## Comparison of formation energy, density, maximum zone-centre phonon frequency without LO shift and transverse speed of sound across crystals that contain tin

For 16 crystals that contain tin, the formation energy, density, maximum zone-centre phonon frequency without LO shift and transverse speed of sound were calculated with PBEsol in VASP 6.6.1. The results follow.

```
crystal,formation energy (eV/atom),density (g/cm³),"max. phonon at Γ, no LO shift (cm⁻¹)",transverse speed of sound (km/s)
Ag3Sn (Cu3Au type),-0.0268,10.1,150,1.620
ZnSnN2 (P3m1),0.0235,6.5,617,3.040
Si3Sn (R3m),0.1302,3.6,465,3.515
Hf2GeSnO8 (P2/m),-2.6653,8.1,783,3.589
Si7GeSn2 (Imm2),0.0964,3.7,467,3.526
Si2GeSnO8 (Imm2),-2.2034,5.6,882,4.810
Si5SnN8 (I-4),-0.8893,4.2,977,5.221
GeSnS2 (Pm),-0.3850,5.0,268,2.292
MgSnAs2 (I-42d),-0.2710,4.4,284,2.208
PtSn (NiAs type),-0.5993,13.0,191,1.915
HfSnO4 (P-42_1m),-2.6735,8.1,770,3.421
Sn3Te2Se (P-3m1),-0.3392,6.5,142,2.172
BaSn2PbO6 (P4/mmm),-1.8830,8.1,717,3.318
TiSi2SnO8 (I-4m2),-2.5601,4.8,1027,4.513
Au3Sn (I4/mmm),-0.0653,16.0,127,0.742
NiPdSn2 (P-3m1),-0.4269,9.2,244,2.168
```

A higher maximum zone-centre phonon frequency without LO shift generally goes with a higher transverse speed of sound. Compare ZnSnN2 and Si3Sn. The maximum zone-centre phonon frequency without LO shift is higher for ZnSnN2 (617 cm⁻¹) than for Si3Sn (465 cm⁻¹), while the transverse speed of sound is lower for ZnSnN2 (3.040 km/s) than for Si3Sn (3.515 km/s).

Crystals that contain silicon, 5 in number, show a mean transverse speed of sound of 4.317 km/s, while the others show 2.408 km/s. Si5SnN8 shows the highest transverse speed of sound of the set, 5.221 km/s, and Au3Sn the lowest, 0.742 km/s.